We used VASP 6.6.1 with rev-vdW-DF2 to calculate the minimum direct gap, volume per atom and density of 6 crystals of space group P4mm that contain sulfur. The table shows what came out. The mean atomic mass column is simply worked out from each formula.

| crystal | minimum direct gap (eV) | volume per atom (Å³) | mean atomic mass (u) | density (g/cm³) |
|---|---|---|---|---|
| SnPb3S4 | 0.791 | 25.7 | 108.6 | 7.027 |
| MgSn5S6 | 0.588 | 24.9 | 67.5 | 4.508 |
| GeSnS2 | 0.545 | 23.2 | 63.9 | 4.570 |
| MgSnS2 | 1.183 | 24.4 | 51.8 | 3.522 |
| Mg3CdS4 | 0.512 | 26.2 | 39.2 | 2.483 |
| MgTiS3 | 1.222 | 24.5 | 33.7 | 2.285 |

- In general, the density and the mean atomic mass go up together, although not in every case.
- GeSnS2 and MgSn5S6 depart from this pattern. The density is higher for GeSnS2 (4.570 g/cm³) than for MgSn5S6 (4.508 g/cm³), yet the mean atomic mass of GeSnS2, at 63.9 u, is lower than the 67.5 u found for MgSn5S6.
- We use the relation that density equals mean atomic mass over volume per atom. If the mass is in u and the volume in Å³, the factor 1.6605 turns the result into g/cm³.
- SnPb3S4 comes out with the highest density in the table, 7.027 g/cm³, while MgTiS3 has the lowest, 2.285 g/cm³.